Crystals of space group Pm-3m: densities of states near the Fermi level

Below are the densities of states near the Fermi level of 9 crystals of space group Pm-3m. The calculations used PBE as implemented in VASP. Before the calculations, each structure was relaxed using PBEsol. No calculation is needed for the mean atomic mass, since the formula determines it.

| crystal | mean atomic mass (u) | DOS within 0.2 eV of the Fermi level (states/eV per atom) |
|---|---|---|
| Hf4C3N | 95.50 | 0.17 |
| In4CN3 | 64.16 | 0.33 |
| NbO | 54.45 | 0.38 |
| Nb4CN3 | 53.21 | 0.50 |
| Zr4C3N | 51.87 | 0.20 |
| V4C3N | 31.73 | 0.60 |
| Ti4CN3 | 30.69 | 0.37 |
| Ti4C3N | 30.19 | 0.22 |
| LaB6 | 29.11 | 0.13 |

Of all entries, V4C3N has the highest density of states near the Fermi level (0.60 states/eV per atom) and LaB6 the lowest density of states near the Fermi level (0.13 states/eV per atom). The density of states near the Fermi level does not follow the mean atomic mass in any clear way here. Down the group, the density of states near the Fermi level falls without a break: Ti4C3N 0.22 states/eV per atom, Zr4C3N 0.20 states/eV per atom, Hf4C3N 0.17 states/eV per atom.